**A table of densities of states near the Fermi level for crystals of three elements**

For 17 crystals of three elements, the table gives the densities of states near the Fermi level. These are calculated values, obtained with PBEsol in Quantum ESPRESSO. The mean atomic mass is not a result of the calculations. It follows directly from the formula.

| crystal | mean atomic mass (u) | DOS within 0.2 eV of the Fermi level (states/eV per atom) |
|---|---|---|
| HfTiSi (Cmcm) | 85 | 1.238 |
| Cu6RhIr (P-6m2) | 85 | 0.903 |
| Ni6SbTe2 (I4mm) | 81 | 0.712 |
| IrWO5 (I4mm) | 65 | 0.604 |
| Y2In3Cd3 (P-6m2) | 107 | 0.551 |
| Ni4BC (I422) | 43 | 0.541 |
| Hf4MoN5 (R-3m) | 88 | 0.392 |
| TaAgP2 (R-3m) | 88 | 0.349 |
| CuAgSn (I4/mmm) | 97 | 0.322 |
| InAgAu2 (Amm2) | 154 | 0.306 |
| BaBC7 (Amm2) | 26 | 0.219 |
| ZrSiSe4 (P-4m2) | 73 | 0.180 |
| ZrHf4C5 (C2/m) | 87 | 0.145 |
| InB4Sb5 (Cm) | 77 | 0.138 |
| Si4Ge5Pb (R3m) | 68 | 0.130 |
| Cd4SnS5 (R-3m) | 73 | 0.102 |
| In3BAs4 (R3m) | 82 | 0.059 |

Knowing the mean atomic mass of a crystal here tells you little about its density of states near the Fermi level. The density of states near the Fermi level spans from 0.059 states/eV per atom for In3BAs4 to 1.238 states/eV per atom for HfTiSi.